What this table holds is the substitution energy and maximum gap near the Fermi level of 10 point defects in crystals that contain cadmium. None of it is measured: every value comes from PBEsol calculations run in GPAW.

| crystal | crystal structure | defect | substitution energy (eV) | max. gap near the Fermi level (eV) |
|---|---|---|---|---|
| CsCdBr3 | P6_3/mmc | Al-doped, cell of 30 atoms | 0.7 | 2.81 |
| Zn3CdSeS3 | R3m | Ga-doped, cell of 32 atoms | 1.0 | 1.31 |
| ZnCdTeSe | R3m | Ga-doped, cell of 28 atoms | 1.1 | 0.60 |
| Cd5HgS6 | P3m1 | P-doped, cell of 36 atoms | 2.4 | 0.52 |
| Cd2SeS | P3m1 | P-doped, cell of 36 atoms | 2.0 | 0.52 |
| CdSe | zinc blende | Al-doped, cell of 32 atoms | 0.3 | 0.51 |
| ZnCd3Se4 | P3m1 | Ag-doped, cell of 32 atoms | 1.6 | 0.40 |
| Cd4Te3Se | P-43m | Bi-doped, cell of 32 atoms | 2.1 | 0.31 |
| CdHgSeS | R3m | Bi-doped, cell of 28 atoms | 1.6 | 0.27 |
| Cd3HgTe4 | P-43m | Cl-doped, cell of 32 atoms | 0.1 | 0.27 |

If you try to line up the maximum gaps near the Fermi level against the substitution energies, no clear pattern comes out for these crystals.